We ran N12 calculations in VASP for 8 crystals that contain oxygen and report their elastic constant C44 and Poisson's ratio in the following table.

| crystal | structure | C44 (GPa) | Poisson's ratio |
|---|---|---|---|
| LuAuO2 | P6_3/mmc | 12.21 | 0.3786 |
| Rb2KTaNb2O9 | P3m1 | 26.62 | 0.3726 |
| Rb2KNb3O9 | P3m1 | 26.67 | 0.3579 |
| K2O | rutile | 11.15 | 0.3478 |
| PbO | rock salt | 30.77 | 0.3252 |
| BaTiO3 | R3m | 37.44 | 0.3048 |
| MgTiO3 | R3c | 69.22 | 0.2905 |
| BeO | rock salt | 322.99 | 0.2024 |

In most cases, the crystal with the higher elastic constant C44 has the lower Poisson's ratio. Against the tendency, the Poisson's ratio of Rb2KTaNb2O9 is higher than that of K2O (0.3726 against 0.3478), even though Rb2KTaNb2O9 has the higher elastic constant C44 (26.62 GPa against 11.15 GPa). BeO has the highest elastic constant C44 in the table, 322.99 GPa, and K2O the lowest, 11.15 GPa.